The table below lists the surface energy and mean nearest-neighbour distance of 8 films with (110) faces, calculated with PET-MAD-S 1.6 in UPET.

```json
[
  {"crystal": "SnSiO4(110)", "crystal structure": "I4_1/amd", "film": "7.0 Å", "surface energy (J/m²)": 1.3, "mean nearest-neighbour distance (Å)": 1.72},
  {"crystal": "ZrN(110)", "crystal structure": "rock salt", "film": "6.4 Å", "surface energy (J/m²)": 2.8, "mean nearest-neighbour distance (Å)": 2.19},
  {"crystal": "WMoSi4(110)", "crystal structure": "Cmme", "film": "5.9 Å", "surface energy (J/m²)": 2.5, "mean nearest-neighbour distance (Å)": 2.43},
  {"crystal": "Li2CuGe(110)", "crystal structure": "F-43m", "film": "6.4 Å", "surface energy (J/m²)": 1.0, "mean nearest-neighbour distance (Å)": 2.45},
  {"crystal": "TiCu(110)", "crystal structure": "P4/nmm", "film": "4.4 Å", "surface energy (J/m²)": 2.0, "mean nearest-neighbour distance (Å)": 2.49},
  {"crystal": "ZrSnSe4(110)", "crystal structure": "Imma", "film": "10.9 Å", "surface energy (J/m²)": 0.4, "mean nearest-neighbour distance (Å)": 2.59},
  {"crystal": "CdSe(110)", "crystal structure": "zinc blende", "film": "11.0 Å", "surface energy (J/m²)": 0.4, "mean nearest-neighbour distance (Å)": 2.61},
  {"crystal": "Cd2CuAuPb2(110)", "crystal structure": "F222", "film": "9.5 Å", "surface energy (J/m²)": 0.5, "mean nearest-neighbour distance (Å)": 2.72}
]
```

On the whole, the mean nearest-neighbour distance is smaller where the surface energy is higher. Compared with SnSiO4(110), WMoSi4(110) has the higher surface energy (2.5 J/m² against 1.3 J/m²) and nevertheless the larger mean nearest-neighbour distance (2.43 Å against 1.72 Å), contrary to the tendency.